Minimum direct gap, effective hole mass and volume per atom across crystals of three elements

The minimum direct gap, effective hole mass and volume per atom of 9 crystals of three elements were calculated with PBEsol in SIESTA 5.4.2 and are gathered in the table that follows.

```json
[
  {"crystal": "HgPbSe2", "structure": "P3m1", "minimum direct gap (eV)": 0.9, "hole mass (mₑ)": 0.53, "volume per atom (Å³)": 33.816},
  {"crystal": "RbYTe2", "structure": "R-3m", "minimum direct gap (eV)": 2.0, "hole mass (mₑ)": 0.32, "volume per atom (Å³)": 36.007},
  {"crystal": "Mg3Zn3N4", "structure": "P2/m", "minimum direct gap (eV)": 1.0, "hole mass (mₑ)": 0.37, "volume per atom (Å³)": 11.964},
  {"crystal": "Al2SbAs", "structure": "P3m1", "minimum direct gap (eV)": 0.4, "hole mass (mₑ)": 0.23, "volume per atom (Å³)": 26.235},
  {"crystal": "Mg3Cd5O8", "structure": "Pm", "minimum direct gap (eV)": 0.3, "hole mass (mₑ)": 0.42, "volume per atom (Å³)": 14.568},
  {"crystal": "YPS4", "structure": "I-4", "minimum direct gap (eV)": 2.1, "hole mass (mₑ)": 0.54, "volume per atom (Å³)": 21.937},
  {"crystal": "K2WO4", "structure": "spinel", "minimum direct gap (eV)": 5.0, "hole mass (mₑ)": 2.72, "volume per atom (Å³)": 17.379},
  {"crystal": "ScAlO3", "structure": "C2/c", "minimum direct gap (eV)": 4.0, "hole mass (mₑ)": 0.89, "volume per atom (Å³)": 9.450},
  {"crystal": "Ge4SnTe5", "structure": "Cm", "minimum direct gap (eV)": 0.4, "hole mass (mₑ)": 0.06, "volume per atom (Å³)": 27.993}
]
```

On the whole, the minimum direct gap follows the effective hole mass. Where the effective hole mass is larger, the minimum direct gap is usually larger too. Compare HgPbSe2 with RbYTe2. The former has the larger effective hole mass, 0.53 mₑ against 0.32 mₑ, but its minimum direct gap is smaller, 0.9 eV against 2.0 eV. No crystal here exceeds K2WO4 in minimum direct gap, and none falls below Mg3Cd5O8, whose value of 0.3 eV compares with 5.0 eV for K2WO4.